## Crystals that contain tellurium: density, mean nearest-neighbour distance and band gap

The density, mean nearest-neighbour distance and band gap tabulated here were calculated for 8 crystals that contain tellurium. The calculations used PBE and were run in SIESTA. Of the quantities tabulated, only the mean atomic mass is obtained from the formula rather than calculated.

```
crystal         structure  mean atomic mass (u)  density (g/cm³)  mean nearest-neighbour distance (Å)  band gap (eV)
Pb2TeS             P4/mmm                 143.5              7.4                               3.1763            0.2
Cd2Hg3Te4Se          Imm2                 141.6              6.8                               2.7809            0.0
IrTeS                  Cm                 117.3              9.2                               2.4806            0.0
Zn3HgTe4              R3m                 113.4              5.8                               2.7323            0.3
Rb2Te        antifluorite                  99.5              3.1                               3.7229            1.9
Zn2TeSe              R-3m                  84.3              6.4                               2.7632            0.0
CaTe             P6_3/mmc                  83.8              3.4                               3.1360            2.4
Mg6Te5Se            P-3m1                  71.9              4.6                               2.9588            0.4
```

The 3 crystals that contain selenium have a mean band gap of 0.1 eV, against 1.0 eV for the rest. On balance, a higher density goes with a smaller band gap in this set. Pb2TeS and Zn2TeSe illustrate an exception: the density of Pb2TeS (7.4 g/cm³) is higher than that of Zn2TeSe (6.4 g/cm³), but the band gap of Pb2TeS (0.2 eV) is larger than that of Zn2TeSe (0.0 eV).